Computed elastic constant C12 and Debye temperature across crystals that contain zinc

Calculations with SevenNet-0, carried out in SevenNet, give the elastic constant C12 and Debye temperature of the 12 crystals that contain zinc listed below. Derived from the formula alone, the mean atomic mass is not a calculated result.

| crystal | C12 (GPa) | mean atomic mass (u) | elastic Debye temperature (K) |
|---|---|---|---|
| ZnAl3FeNi3 (P4mm) | 163.34 | 47.28 | 405.2 |
| HfZnO3 (R-3) | 149.28 | 58.37 | 296.0 |
| MgZnCdO3 (P3m1) | 126.93 | 41.68 | 432.7 |
| Zn3W (Cu3Au type) | 124.19 | 95.00 | 250.0 |
| ZnIn4HgO8 (F-43m) | 106.85 | 60.95 | 327.7 |
| VZn3 (Cu3Au type) | 104.78 | 61.77 | 319.2 |
| Sc2ZnN2F2 (F-43m) | 93.17 | 31.61 | 367.7 |
| ZnCu2PbS4 (I-42m) | 59.94 | 65.99 | 207.3 |
| Zn3TeS2 (P3m1) | 47.72 | 64.64 | 245.1 |
| YZn (CsCl type) | 46.89 | 77.14 | 224.6 |
| Gd3ZnC (Pm-3m) | 37.82 | 109.83 | 243.7 |
| MgZnSe2 (R3m) | 36.55 | 61.91 | 246.2 |

On the whole, a higher mean atomic mass goes with a lower Debye temperature in this table. Against this trend, Zn3W has a higher mean atomic mass than ZnCu2PbS4 (95.00 u and 65.99 u), but a Debye temperature that is higher, 250.0 K as opposed to 207.3 K.

Among these crystals, the highest Debye temperature belongs to MgZnCdO3 (432.7 K) and the lowest Debye temperature to ZnCu2PbS4 (207.3 K). A mean Debye temperature of 352.1 K is found for the 3 crystals that contain oxygen, compared with 278.8 K for the others.